The unnamed code was used with PBE0 to calculate bulk modulus and band gap. The calculations cover 7 crystals that contain fluorine. The table below gives the results. Unlike the other values, the mean atomic mass requires no calculation. The formula determines it.

```
crystal                    bulk modulus (GPa)  band gap (eV)  mean atomic mass (u)
HgF2 (fluorite)                           101            3.6                  79.5
CsPbF3 (cubic perovskite)                  42            4.6                  79.4
SrF2 (fluorite)                            70            9.8                  41.9
KCdF3 (cubic perovskite)                   61            5.8                  41.7
RbZnF3 (cubic perovskite)                  76            7.0                  41.6
BaLiF3 (cubic perovskite)                  74            9.5                  40.3
KMgF3 (cubic perovskite)                   73           10.4                  24.1
```

The highest bulk modulus in the table is that of HgF2, 101 GPa. The lowest is that of CsPbF3, 42 GPa. The band gap does not follow the bulk modulus in any clear way here.